For 9 point defects in crystals that contain oxygen, the table gives the gap between filled and empty levels, outward shift of the neighbours and defect formation energy. These are calculated values, obtained with vdW-DF-cx in SIESTA 5.4.2.

```
crystal	crystal structure	defect	gap between filled and empty levels (eV)	mean outward shift of neighbours (Å)	defect formation energy (eV)
ZrTi2Pb3O9	Pm	Zr-on-Ti antisite (5-fold site), cell of 30 atoms	2.404	0.09	-0.4
NiSnCl2O2	Pmm2	Cl vacancy (next to 2 Ni), cell of 23 atoms	0.000	0.06	2.8
LiCu3O2	R-3m	Li vacancy, cell of 23 atoms	0.000	-0.22	2.8
Li8PbO6	R-3	O vacancy, cell of 29 atoms	1.180	0.18	3.6
NiO	P4_2/mmc	O vacancy, cell of 31 atoms	0.000	-0.14	3.6
Ba2TiPbO6	Fm-3m	Pb-on-Ba antisite, cell of 30 atoms	1.138	0.01	4.7
KCaCO3F	P-6m2	O vacancy, cell of 27 atoms	3.357	-0.24	4.7
MgZn2O3	I-4m2	Zn vacancy, cell of 29 atoms	0.000	0.15	6.4
Sn3PbO8	Cmmm	Sn vacancy (site 1 of 2), cell of 23 atoms	0.000	0.03	11.6
```

The outward shift of the neighbours spans from -0.24 Å for the O vacancy in KCaCO3F to 0.18 Å for the O vacancy in Li8PbO6. Across the table, the defect formation energy does not follow the outward shift of the neighbours in any obvious way. If we split the table, the 4 crystals that contain lead come to a mean outward shift of the neighbours of 0.08 Å, compared with -0.08 Å for the remaining ones.

All defects here are neutral. Their energies refer to atoms exchanged with the pure elements.